## Mean nearest-neighbour distance, density and band gap of crystals of space group P4/nmm that contain sulfur, calculated values

I computed the mean nearest-neighbour distance, density and band gap for 8 crystals of space group P4/nmm that contain sulfur with PBEsol, using Quantum ESPRESSO, and collect the results in the following table. The mean atomic mass is not a result of my calculations. It follows directly from the formula.

```
crystal   mean nearest-neighbour distance (Å)  density (g/cm³)  mean atomic mass (u)  band gap (eV)
WS3                                      2.21            4.018                    70          0.000
LiLaSO                                   2.39            4.717                    48          3.068
BaCoS2                                   2.45            5.352                    65          0.000
NaLiS                                    2.56            1.989                    21          3.090
CsRbSCl6                                 2.58            3.075                    51          2.208
BaAgSF                                   2.63            6.051                    74          1.447
ZrPbS                                    2.66            8.559                   110          0.000
RbNaS                                    2.98            2.860                    47          2.348
```

Crystals with a higher density mostly have a higher mean atomic mass as well. One counterexample is LiLaSO compared with WS3. Its density is higher (4.717 g/cm³ versus 4.018 g/cm³), while its mean atomic mass is lower (48 u versus 70 u). The volume per atom explains this. For WS3 it is 28.9 Å³, for LiLaSO only 17.1 Å³, which outweighs the heavier atoms of WS3 and makes WS3 the less dense crystal. In this table ZrPbS has the highest density, 8.559 g/cm³, and NaLiS the lowest, 1.989 g/cm³.